### Point defects in crystals that contain aluminium: defect formation energy, density of states near the Fermi level, maximum shift of a host atom and outward shift of the neighbours

The defect formation energy, density of states near the Fermi level, maximum shift of a host atom and outward shift of the neighbours below were calculated for 10 point defects in crystals that contain aluminium with PBE, using VASP 6.6.1.

```
crystal       crystal structure                                                      defect  defect formation energy (eV)  DOS within 0.4 eV of the Fermi level (states/eV per atom)  max. shift of a host atom (Å)  mean outward shift of neighbours (Å)
AlNiCu                     P3m1                         Al-on-Cu antisite, cell of 27 atoms                         -0.66                                                        0.6                          0.057                                 0.019
AlMo3                     Pm-3n                         Mo-on-Al antisite, cell of 32 atoms                          0.83                                                        0.5                          0.020                                 0.012
Ti2TaAl11Ni2               P4mm         Ti-on-Ni antisite (next to 12 Al), cell of 32 atoms                          0.51                                                        0.5                          0.123                                 0.048
MnAl4Cu                    I422                         Mn-on-Al antisite, cell of 24 atoms                          0.92                                                        0.5                          0.096                                -0.025
Al3NiRu                    I4mm  Al vacancy (next to 2 Al, 4 Ni and 4 Ru), cell of 24 atoms                          2.99                                                        0.4                          0.479                                 0.004
Al3CoPtRh                  P4mm        Al vacancy (next to 4 Pt and 4 Rh), cell of 23 atoms                          1.67                                                        0.4                          0.069                                -0.012
Al3CuPt                    P3m1                         Al-on-Pt antisite, cell of 30 atoms                          3.68                                                        0.3                          0.206                                 0.035
AlCu                        P-1        Al vacancy (next to 3 Al and 8 Cu), cell of 29 atoms                          1.53                                                        0.2                          0.209                                -0.035
AlGa3AsN3                  P3m1                          N-on-As antisite, cell of 32 atoms                         -1.35                                                        0.1                          0.189                                -0.152
Al2Ga2PN3                    Cm                           N-on-P antisite, cell of 32 atoms                         -2.12                                                        0.0                          0.331                                -0.251
```

- Of all entries, the Ti-on-Ni antisite in Ti2TaAl11Ni2 has the largest outward shift of the neighbours (0.048 Å) and the N-on-P antisite in Al2Ga2PN3 the smallest outward shift of the neighbours (-0.251 Å).
- Crystals with a larger outward shift of the neighbours mostly have a higher density of states near the Fermi level as well.
- The Al-on-Pt antisite in Al3CuPt goes against this: its outward shift of the neighbours is larger than that of the Mn-on-Al antisite in MnAl4Cu (0.035 Å against -0.025 Å), yet its density of states near the Fermi level is lower (0.3 states/eV per atom against 0.5 states/eV per atom).
- Of the crystals, 3 contain nickel. Their mean outward shift of the neighbours is 0.024 Å, against -0.061 Å for the others.